### Table of minimum optical phonon frequency, density, minimum direct gap and formation energy: crystals that contain arsenic

Here you will find 11 crystals that contain arsenic together with their minimum optical phonon frequency, density, minimum direct gap and formation energy. Every value comes from a PBEsol calculation run in VASP.

\begin{tabular}{lrrrrr}
\hline
crystal & structure & min. optical phonon at Γ (cm⁻¹) & density (g/cm³) & minimum direct gap (eV) & formation energy (eV/atom) \\
\hline
PbAsO3 & Fm-3m & -154 & 8.9 & 1.2 & -1.145 \\
CsLu2AsC & P4mm & 44 & 6.0 & 0.7 & -0.364 \\
Zn2AsI & R3m & 38 & 5.2 & 0.3 & -0.292 \\
AlIn2As3 & P3m1 & 40 & 5.1 & 0.2 & -0.253 \\
AlGa2InAs4 & P-42m & 58 & 5.0 & 0.4 & -0.299 \\
Na3Ag3As2 & R-3m & 52 & 5.0 & 0.4 & -0.254 \\
Al3AgAs2Se2 & P-4m2 & 36 & 4.4 & 1.0 & -0.486 \\
Al2Ga2As3P & Pm & 76 & 4.2 & 1.3 & -0.393 \\
Al5GaAs2N4 & P31m & 120 & 4.1 & 0.6 & -0.715 \\
Al4GaAs5 & Imm2 & 68 & 4.0 & 1.4 & -0.408 \\
Al2Ga3As2P3 & R3m & 54 & 4.0 & 1.2 & -0.418 \\
\hline
\end{tabular}

Of all entries, AlIn2As3 has the smallest minimum direct gap and Al4GaAs5 the largest, at 0.2 eV and 1.4 eV respectively. Looking at minimum direct gap and formation energy side by side, most crystals with a larger minimum direct gap show a lower formation energy. The trend does not hold for Al2Ga2As3P and Al5GaAs2N4. Al2Ga2As3P has a larger minimum direct gap than Al5GaAs2N4 (1.3 eV and 0.6 eV). Its formation energy of -0.393 eV/atom is still higher than the -0.715 eV/atom of Al5GaAs2N4.

Negative values in this phonon table are how the workflow reports imaginary frequencies. If one appears, the structure is not stable in the form given here. Calculations of this kind do not show whether all of these crystals can actually be made, and some of them exist only on paper.